Calculations with WC in FLEUR provided the densities of states near the Fermi level of the 13 crystals that contain aluminium listed here. The structures used here had been relaxed with PBEsol in a previous step. The column with the mean atomic mass follows from the formula alone.

| crystal | DOS within 0.2 eV of the Fermi level (states/eV per atom) | mean atomic mass (u) |
|---|---|---|
| TaAl3 (I4/mmm) | 0.155 | 65.5 |
| Al3CoCu (P3m1) | 0.273 | 40.7 |
| ScAl3 (Cu3Au type) | 0.315 | 31.5 |
| Al7Pt (Pmmm) | 0.332 | 48.0 |
| Al4Pt3 (C2/m) | 0.387 | 99.0 |
| Nb2AlC (P6_3/mmc) | 0.397 | 56.2 |
| Nb4Al2CN (P-3m1) | 0.400 | 56.5 |
| AlIn4Sb4P (P4mm) | 0.452 | 100.4 |
| Al6FeMo (C2/m) | 0.527 | 39.2 |
| Sr2AlPd2 (Fdd2) | 0.535 | 83.0 |
| Ti3AlC (Pm-3m) | 0.584 | 36.5 |
| Zr6Al2CO (C2/m) | 0.637 | 62.9 |
| Mn2AlCu (Pmmm) | 0.812 | 50.1 |

A plot of the mean atomic mass against the density of states near the Fermi level would show no clear trend for this set. In this set, TaAl3 has the lowest density of states near the Fermi level, 0.155 states/eV per atom, and Mn2AlCu the highest, 0.812 states/eV per atom. With nearly equal density of states near the Fermi level, 0.527 states/eV per atom for Al6FeMo and 0.535 states/eV per atom for Sr2AlPd2, the two crystals still differ clearly in mean atomic mass, 39.2 u compared with 83.0 u.